Table: mean nearest-neighbour distance, bulk modulus and formation energy of crystals of space group I4/mmm that contain nitrogen

Below: mean nearest-neighbour distance, bulk modulus and formation energy for 7 crystals of space group I4/mmm that contain nitrogen, as calculated with SevenNet-l3i5 in SevenNet 0.13.0. The mean atomic mass in the table was not calculated in these runs. It follows from the formula.

| crystal | mean atomic mass (u) | mean nearest-neighbour distance (Å) | bulk modulus (GPa) | formation energy (eV/atom) |
|---|---|---|---|---|
| YSc2InN4 | 43.71 | 2.3062 | 175.7 | -1.2775 |
| Sc2GaN3 | 33.61 | 2.1462 | 199.3 | -1.3016 |
| Sc2AlN3 | 26.49 | 2.0934 | 214.6 | -1.6044 |
| Zr2HfCN2 | 66.83 | 2.2935 | 249.7 | -1.5161 |
| Zr2TiN2O | 45.72 | 2.2246 | 248.6 | -1.8907 |
| YSc2GaN4 | 38.07 | 2.1838 | 188.9 | -1.3514 |
| Sc2InN3 | 41.13 | 2.2377 | 185.4 | -1.1850 |

At the top of the range for bulk modulus stood Zr2HfCN2 with 249.7 GPa, and at the bottom stood YSc2InN4 with 175.7 GPa. In most cases, a crystal with a higher formation energy showed a lower bulk modulus.

Sc2GaN3 and YSc2GaN4 were one exception. Although Sc2GaN3 had the higher formation energy (-1.3016 eV/atom, against -1.3514 eV/atom for YSc2GaN4), its bulk modulus of 199.3 GPa was higher than the 188.9 GPa of YSc2GaN4. The series Sc2AlN3 214.6 GPa, Sc2GaN3 199.3 GPa, Sc2InN3 185.4 GPa showed the bulk modulus falling at each step down the group.